## Calculated bulk modulus, maximum zone-centre phonon frequency without LO shift and formation energy for crystals of three elements

For 6 crystals of three elements, bulk modulus, maximum zone-centre phonon frequency without LO shift and formation energy were calculated with PBE using VASP. The results are given below.

| crystal | structure | bulk modulus (GPa) | max. phonon at Γ, no LO shift (cm⁻¹) | formation energy (eV/atom) |
|---|---|---|---|---|
| GaRu2P | P2_1 | 174 | 427 | −0.412 |
| PdPtSi | P-62m | 197 | 371 | −0.712 |
| CaGa2P2 | P6_3/mmc | 63 | 315 | −0.689 |
| MnAuSi | half-Heusler | 109 | 224 | 0.044 |
| Ag8SeS3 | Pm-3m | 63 | 211 | 0.003 |
| CsHgCl3 | cubic perovskite | 28 | 193 | −1.188 |

No clear relation between formation energy and bulk modulus is seen in this table. The largest value of formation energy is found for MnAuSi, the smallest for CsHgCl3. The two values are 0.044 eV/atom and −1.188 eV/atom.